The table lists the mean nearest-neighbour distance, energy above the bulk and band gap of 14 sheets that contain zinc. All values were calculated with PBE+D3(BJ) in GPAW.

```
crystal            form  mean nearest-neighbour distance (Å)  energy above the bulk (J/m²)  band gap (eV)
ZnSiCS     single layer                                1.957                         0.514           0.00
MgZnAsCl   single layer                                2.467                         0.343           0.00
Ta2ZnS4        2 layers                                2.473                         0.582           0.00
Zn2PBr         4 layers                                2.363                         0.323           0.00
MnZnPCl        2 layers                                2.355                         0.321           0.00
ZnPTe3     single layer                                2.493                         0.364           0.56
ZnPbSe2        2 layers                                2.592                         0.341           0.94
Zn2PI          3 layers                                2.405                         0.336           0.98
ZnSnTe2    single layer                                2.708                         0.384           1.00
ZnAl2P2I2      2 layers                                2.412                         0.346           1.04
ZnPbTeSe   single layer                                2.694                         0.332           1.24
ZnPbTe2    single layer                                2.760                         0.326           1.39
MgZnBr4        2 layers                                2.640                         0.218           3.47
MgZnCl4        2 layers                                2.478                         0.207           4.50
```

The mean nearest-neighbour distance and the band gap tend to rise together. A larger mean nearest-neighbour distance is mostly found with a larger band gap. One exception is ZnSnTe2 compared with MgZnCl4: ZnSnTe2 has the larger mean nearest-neighbour distance of the two (2.708 Å against 2.478 Å), yet its band gap is smaller (1.00 eV against 4.50 eV). The crystals that contain magnesium number 3. A mean band gap of 2.66 eV is found for them, against 0.65 eV for the rest.